Calculated ionisation energy, electron affinity and band gap for films with (11-20) faces that contain tin

The table lists the ionisation energy, electron affinity and band gap of 11 films with (11-20) faces that contain tin, calculated with PBE in CP2K 2026.2. The crystal structures had been relaxed with PBEsol before these calculations.

| crystal | crystal structure | film | ionisation energy (eV) | electron affinity (eV) | band gap (eV) |
|---|---|---|---|---|---|
| SiSn(11-20) | P3m1 | 8.5 Å, H-capped | 4.668 | 3.315 | 1.353 |
| Cd2SnTeSe2(11-20) | P3m1 | 4.2 Å | 5.346 | 3.340 | 2.005 |
| Mg3Zn5Sn2O10(11-20) | – | 8 Å, Sn at the surface | 5.295 | 3.400 | 1.895 |
| Sn2TeSe(11-20) | R-3m | 8.6 Å | 4.434 | 3.909 | 0.525 |
| Si3Sn(11-20) | P3m1 | 8.0 Å, H-capped | 4.815 | 3.108 | 1.707 |
| GeSn3C2(11-20) | P3m1 | 3.8 Å | 4.875 | 4.241 | 0.634 |
| SnC(11-20) | wurtzite | 7.1 Å, H-capped | 4.583 | 1.715 | 2.868 |
| SnPbSeS(11-20) | P3m1 | 8.2 Å | 4.510 | 3.850 | 0.660 |
| SiGe2Sn(11-20) | P3m1 | 8.2 Å, H-capped | 4.760 | 3.477 | 1.282 |
| MgSnAs2(11-20) | R3m | 8.6 Å | 5.107 | 4.461 | 0.646 |
| GeSnTe2(11-20) | R3m | 8.6 Å | 4.158 | 3.751 | 0.407 |

Among these crystals, the electron affinity is largest for MgSnAs2(11-20) (4.461 eV) and smallest for SnC(11-20) (1.715 eV). Crystals with a larger band gap mostly have a smaller electron affinity. Compared with GeSnTe2(11-20), MgSnAs2(11-20) has a larger band gap (0.646 eV against 0.407 eV) but a larger electron affinity (4.461 eV against 3.751 eV), which runs against the trend.